We calculated the maximum zone-centre phonon frequency without LO shift, electronic permittivity and longitudinal speed of sound of 7 crystals of space group Fm-3m that contain oxygen with LDA, using VASP 6.6.1. The values are collected below. Only the mean atomic mass is not a calculated value. It is derived from the formula.

```
crystal    max. phonon at Γ, no LO shift (cm⁻¹)  electronic relative permittivity  longitudinal speed of sound (km/s)  mean atomic mass (u)
Ba2TiSnO6                                765.43                             5.274                                6.89                 53.72
Ba2ZrSnO6                                786.18                             4.619                                6.70                 58.06
Ba2ZrTiO6                                792.37                             5.687                                7.25                 50.97
BaSrTi2O6                                804.82                             6.586                                7.93                 41.67
SrTi2PbO6                                838.87                             7.495                                7.16                 48.65
SrZr2PbO6                                867.14                             5.783                                6.64                 57.33
SrHf2PbO6                                890.58                             5.575                                5.98                 74.78
```

There is a general tendency for the longitudinal speed of sound to be lower in crystals where the mean atomic mass is higher. An exception appears with Ba2ZrSnO6, whose mean atomic mass of 58.06 u exceeds that of SrZr2PbO6 (57.33 u). Its longitudinal speed of sound, 6.70 km/s, is nevertheless higher than that of SrZr2PbO6, 6.64 km/s.